Point defects in crystals that contain sulfur compared by distance to the site's neighbours and change in volume per atom

This entry collects calculated values of the distance to the site's neighbours and change in volume per atom for 8 point defects in crystals that contain sulfur. All calculations were carried out in VASP 6.6.1 at the PBE+D3(BJ) level.

| crystal | crystal structure | defect | mean distance to neighbours (Å) | change in volume (%) |
|---|---|---|---|---|
| W2Se3S | P3m1 | 25% Bi | 2.974 | 6.707 |
| GaIn3Se3S | P3m1 | 16.7% Sb, −1.5% biaxial strain in the (0001) plane | 2.754 | 1.033 |
| In4Te2SeS | P3m1 | Bi-doped, −1% biaxial strain in the (0001) plane, cell of 32 atoms | 2.933 | 0.543 |
| TaWSe2S2 | P3m1 | 25% As, −2.4% biaxial strain in the (0001) plane | 2.609 | 0.423 |
| NbWSe2S2 | P3m1 | V-doped, cell of 24 atoms | 2.438 | −0.198 |
| Sn4Se3S5 | P3m1 | 8.33% Ta | 2.484 | −0.273 |
| HfSnS4 | P3m1 | 2.78% P | 2.568 | −0.454 |
| MoSeS | P-6m2 | 25% P | 2.434 | −1.320 |

At the upper end of the change in volume per atom values stands W2Se3S with 25% Bi, with 6.707 %. At the lower end stands MoSeS with 25% P, with −1.320 %. In general, a larger distance to the site's neighbours goes together with a larger change in volume per atom in this set, although the relation is not strict. One departure from this pattern concerns HfSnS4 with 2.78% P and V-doped NbWSe2S2. The distance to the site's neighbours of HfSnS4 with 2.78% P is larger (2.568 Å against 2.438 Å), while its change in volume per atom is smaller (−0.454 % against −0.198 %). For the subset of 3 crystals that contain tungsten, the average change in volume per atom amounts to 2.311 %, whereas the other crystals give an average of −0.094 %.